### Results for crystals of four elements: density of states near the Fermi level, formation energy and minimum optical phonon frequency

Calculations with BLYP, run in SIESTA, provide the density of states near the Fermi level, formation energy and minimum optical phonon frequency of the 7 crystals of four elements below.

| crystal | structure | DOS within 0.2 eV of the Fermi level (states/eV per atom) | formation energy (eV/atom) | min. optical phonon at Γ (cm⁻¹) |
|---|---|---|---|---|
| VAu2CS | P-6m2 | 0.8 | 0.4965 | -302.53 |
| TaPb2BiO6 | P4/mmm | 0.1 | -1.6684 | -275.61 |
| Ca2TaBiO6 | P4/mmm | 0.1 | -2.3834 | -254.58 |
| Sr2TaBiO6 | P4/mmm | 0.1 | -2.5534 | -235.59 |
| K2VCS | P-6m2 | 0.7 | -0.0919 | -29.80 |
| Na2Li4HgPb | P4/mmm | 0.4 | -0.3223 | 42.38 |
| ScCu2IN2 | I-4m2 | 0.3 | -0.4030 | 93.90 |

The table shows a tendency for the density of states near the Fermi level to be higher when the formation energy is higher. The mean formation energy is -2.2017 eV/atom for the 3 crystals that contain tantalum and -0.0802 eV/atom for all other entries.

Read each negative frequency in the table as an imaginary one. It signals that the structure is unstable in its present form.